# Maximum atomic spin moment and gap between filled and empty levels of point defects in crystals that contain gallium

This table holds 17 point defects in crystals that contain gallium. Each row gives the maximum atomic spin moment and gap between filled and empty levels, calculated with mBJ in VASP 6.6.1. The crystal structures come from an earlier relaxation with r2SCAN.

| crystal | crystal structure | defect | max. spin moment of an atom (μB) | gap between filled and empty levels (eV) |
|---|---|---|---|---|
| GaAl3N4 | Pm | O-doped, cell of 32 atoms | 0.131 | 0.746 |
| MgScGaO4 | R3m | Ag-doped, cell of 28 atoms | 0.492 | 0.982 |
| AlGa5N6 | P31m | 5.56% C | 0.317 | 0.000 |
| Sc2GaInO6 | R3 | In vacancy, cell of 39 atoms | 0.713 | 2.627 |
| ZnAlGaO4 | Imma | Zn-on-Al antisite, cell of 28 atoms | 0.157 | 0.000 |
| Al5GaN6 | P3m1 | 5.56% C | 0.361 | 0.000 |
| Li3AlGa2O6 | C2/m | Ni-doped, cell of 48 atoms | 0.990 | 0.278 |
| GaF3 | R-3c | Hg-doped, cell of 32 atoms | 0.278 | 0.000 |
| Al2Ga2SiO8 | Cm | 12.5% N | 0.598 | 3.353 |
| AlGa2N3 | Imm2 | Al vacancy, cell of 29 atoms | 0.539 | 0.945 |
| GaCuW2O8 | P2 | 12.5% N | 0.781 | 2.053 |
| Al2GaB3N6 | P31m | B vacancy, cell of 35 atoms | 0.546 | 0.449 |
| ZnAlGaS4 | I-4 | Bi-doped, cell of 35 atoms | 0.480 | 0.993 |
| GaInN2 | I-42d | Ga vacancy, cell of 31 atoms | 0.542 | 0.049 |
| Al2Ga2InN5 | R3m | N vacancy (next to 3 Ga and 1 In), cell of 29 atoms | 0.102 | 0.000 |
| GaAgO2 | R-3m | Pb-doped, cell of 28 atoms | 0.452 | 0.000 |
| Ga2B3N5 | Cm | Ga vacancy (site 2 of 2), cell of 29 atoms | 0.589 | 1.122 |

The maximum atomic spin moment of Ni-doped Li3AlGa2O6 is 0.990 μB. This is the largest value here. The smallest value belongs to the N vacancy in Al2Ga2InN5, at 0.102 μB. The table shows a trend. The gap between filled and empty levels is usually larger in crystals whose maximum atomic spin moment is larger. An exception is Ni-doped Li3AlGa2O6 against Bi-doped ZnAlGaS4: Ni-doped Li3AlGa2O6 has the larger maximum atomic spin moment of the two (0.990 μB against 0.480 μB), yet its gap between filled and empty levels of 0.278 eV is smaller than that of Bi-doped ZnAlGaS4 (0.993 eV). The mean maximum atomic spin moment is 0.598 μB for the 7 crystals that contain oxygen and 0.389 μB for all others.